Computed band gaps of crystals of space group P2_1/c

The following band gaps values were obtained from VASP 6.6.1 calculations with PBE+D3(BJ). The set comprised 6 crystals of space group P2_1/c. The mean atomic mass column was taken from the formula, not from the calculations.

| crystal | mean atomic mass (u) | band gap (eV) |
|---|---|---|
| H4C5 | 7 | 3.0 |
| SiS2 | 31 | 3.0 |
| H4C2O | 6 | 5.5 |
| Se | 79 | 1.1 |
| H2C3Br | 20 | 3.8 |
| H3C2N | 7 | 6.7 |

H3C2N came out with the largest band gap, 6.7 eV. At the other end, Se gave 1.1 eV. As a rule, where the mean atomic mass was higher, the band gap was smaller. H2C3Br and H4C5 went against this trend. H2C3Br had the higher mean atomic mass of the two (20 u against 7 u), yet its band gap was larger: 3.8 eV against 3.0 eV.